Survey of band gap and ionisation energy across single layers

For each of 8 single layers, the band gap and ionisation energy given in the table were obtained from rev-vdW-DF2 calculations carried out with VASP.

```
crystal,band gap (eV),ionisation energy (eV)
TiGeO3,1.8,5.9
InSiTe3,0.8,5.4
VTe2,0.0,5.2
ZrHfS4,1.1,6.5
ZrPbBr6,2.7,7.1
AlIn2Se3,1.9,6.2
SbBrO,1.8,7.0
SnPS3,1.7,6.0
```

Among the crystals in the table, ZrPbBr6 has the largest band gap, at 2.7 eV, and VTe2 has the smallest band gap, at 0.0 eV. The data suggest a general tendency: where the band gap is larger, the ionisation energy is usually higher too. An exception is TiGeO3. Its band gap (1.8 eV) is larger than that of ZrHfS4 (1.1 eV), yet its ionisation energy, 5.9 eV, is lower than the 6.5 eV of ZrHfS4.